**Calculated maximum gap near the Fermi level and distance to the site's neighbours for point defects in crystals that contain sulfur**

Each row is one of 17 point defects in crystals that contain sulfur, with its calculated maximum gap near the Fermi level and distance to the site's neighbours. The method was PBE, and the program was GPAW 26.7.0.

```
crystal        crystal structure                                                               defect  max. gap near the Fermi level (eV)  mean distance to neighbours (Å)
CaBe2CS                     P3m1  P-doped, +1.2% biaxial strain in the (0001) plane, cell of 30 atoms                                1.16                            2.190
CuHgSBr                     Pmma                                                               25% Se                                0.29                            2.469
Zn4Te2SeS                   Amm2                                                               25% Cu                                0.40                            2.485
TaCu3S4                    P-43m                                           Se-doped, cell of 32 atoms                                1.87                            2.487
ZnCdHgS3                    P3m1                                                             16.7% Ag                                0.38                            2.520
Zn4Te3S                    P-43m                                                             6.25% Cu                                0.88                            2.531
MoSeS                          –                                                        25% Cl, sheet                                1.29                            2.535
LiGaS2                     I-42d                                           Br-doped, cell of 32 atoms                                2.33                            2.623
Hf3Se2S4                       –                                    As-doped, sheet, cell of 27 atoms                                0.64                            2.674
MoS2                           –                                    Bi-doped, sheet, cell of 36 atoms                                0.58                            2.700
Zr2Hf2Si4Se3S               I4mm                                           As-doped, cell of 48 atoms                                0.20                            2.716
Al2Ga2Se3S3                   P1                                                             16.7% Cl                                1.04                            2.721
AgBS2                      I-42d                                                             12.5% Pb                                1.31                            2.761
Y3BePS4                    P-43m                                            C-doped, cell of 36 atoms                                1.28                            2.904
SnS2                       Fd-3m                                           Br-doped, cell of 24 atoms                                1.08                            2.922
AlInS3                       R3c                                           Br-doped, cell of 30 atoms                                1.20                            2.923
BiSb3Te3S3                     –                                    Se-doped, sheet, cell of 20 atoms                                0.82                            3.033
```

At the top for maximum gap near the Fermi level stands Br-doped LiGaS2, with 2.33 eV. At the bottom stands As-doped Zr2Hf2Si4Se3S, with 0.20 eV. In this table the maximum gap near the Fermi level neither rises nor falls with the distance to the site's neighbours in any clear way. The mean maximum gap near the Fermi level is 0.55 eV for the 3 crystals that contain zinc, and 1.08 eV for the rest.